### Calculated volume per atom and density of crystals of space group P6_3/mmc

For 10 crystals of space group P6_3/mmc, we calculated the volume per atom and density with BLYP, using VASP 6.6.1, and the results are collected in the table below. The mean atomic mass in the table is not a calculated result, but follows directly from the chemical formula.

| crystal | volume per atom (Å³) | mean atomic mass (u) | density (g/cm³) |
|---|---|---|---|
| Li | 19.85 | 7 | 0.58 |
| K | 76.18 | 39 | 0.85 |
| Na3Bi | 32.45 | 69 | 3.56 |
| Ti | 17.90 | 48 | 4.44 |
| As | 21.74 | 75 | 5.72 |
| Te | 36.17 | 128 | 5.86 |
| Ni | 11.43 | 59 | 8.53 |
| Bi | 34.49 | 209 | 10.06 |
| Re2C | 12.22 | 128 | 17.41 |
| Pt | 16.56 | 195 | 19.56 |

The values of the density span from 0.58 g/cm³, found for Li, to 19.56 g/cm³, found for Pt. Crystals with a higher density tend to have a higher mean atomic mass as well. The trend does not hold for Ni and As. Although the density of Ni, 8.53 g/cm³, is higher than that of As, 5.72 g/cm³, its mean atomic mass is lower, at 59 u against 75 u. The atoms of As take up more space than those of Ni, at 21.74 Å³ compared with 11.43 Å³, and this outweighs their greater mass, making As the less dense crystal.